Below are the maximum gap near the Fermi level and distance to the site's neighbours of 8 point defects in crystals that contain tellurium. Each value comes from an LDA calculation carried out in the unnamed code.

| crystal | crystal structure | defect | max. gap near the Fermi level (eV) | mean distance to neighbours (Å) |
|---|---|---|---|---|
| GaTeCl | – | Si-doped, sheet, cell of 36 atoms | 1.484 | 2.10 |
| Al2GaInTeSe3 | – | Sn-doped, sheet, cell of 32 atoms | 1.290 | 2.68 |
| Mg2ZnCd2HgTe6 | C2 | 16.7% In | 0.752 | 2.84 |
| TaAu3Te2S2 | Cmm2 | Nb-doped, −0.8% biaxial strain in the (010) plane, cell of 32 atoms | 0.593 | 2.33 |
| Be2Cd2HgTe5 | R3m | As-doped, cell of 30 atoms | 0.377 | 2.52 |
| PbTe | rock salt | Sb-doped, cell of 32 atoms | 0.367 | 3.11 |
| Mg5CdTe6 | C2 | Sb-doped, cell of 36 atoms | 0.359 | 3.01 |
| GeSnSb4Te8 | – | 12.5% Pb, sheet | 0.229 | 3.13 |

The distance to the site's neighbours and the maximum gap near the Fermi level largely run against each other: a larger distance to the site's neighbours usually comes with a smaller maximum gap near the Fermi level. Sn-doped Al2GaInTeSe3 and Nb-doped TaAu3Te2S2 provide a counterexample. The distance to the site's neighbours of Sn-doped Al2GaInTeSe3 is larger (2.68 Å against 2.33 Å), but the maximum gap near the Fermi level of Sn-doped Al2GaInTeSe3 is larger (1.290 eV against 0.593 eV). The largest distance to the site's neighbours belongs to GeSnSb4Te8 with 12.5% Pb (3.13 Å) and the smallest to Si-doped GaTeCl (2.10 Å).